## Crystals of space group P4/mmm: computed elastic constant C33, formation energy and elastic constant C12

The calculations covered 11 crystals of space group P4/mmm. They were done in UPET 0.3.1 with PET-OMAD-S. The table records the elastic constant C33, formation energy and elastic constant C12 for each.

\begin{tabular}{lrrr}
\hline
crystal & C33 (GPa) & formation energy (eV/atom) & C12 (GPa) \\
\hline
ZrVC2 & 556.21 & -0.55 & 184.94 \\
ZrTiC2 & 493.51 & -0.83 & 167.26 \\
MgAuPd6 & 194.31 & -0.26 & 151.30 \\
NbAl2Ru3 & 384.81 & -0.60 & 149.22 \\
IrRu & 625.42 & 0.00 & 131.69 \\
AlRh2Mo & 328.00 & -0.61 & 109.65 \\
Zn2AsH & 179.91 & 0.12 & 80.31 \\
TiAl & 167.84 & -0.41 & 59.10 \\
LuYTl6 & 63.48 & -0.25 & 45.96 \\
SbSe3 & 159.21 & 0.09 & 38.32 \\
Cs2CdSnCl6 & 60.00 & -1.50 & 10.39 \\
\hline
\end{tabular}

Elastic constant C12 and elastic constant C33 tended to rise together. A higher elastic constant C12 usually came with a higher elastic constant C33. An exception appeared with ZrTiC2. Its elastic constant C12 of 167.26 GPa exceeded the 131.69 GPa of IrRu. Its elastic constant C33 of 493.51 GPa was nonetheless lower than that of IrRu, which was 625.42 GPa. Of all the crystals, ZrVC2 reached the highest elastic constant C12: 184.94 GPa. Cs2CdSnCl6 had the lowest elastic constant C12: 10.39 GPa.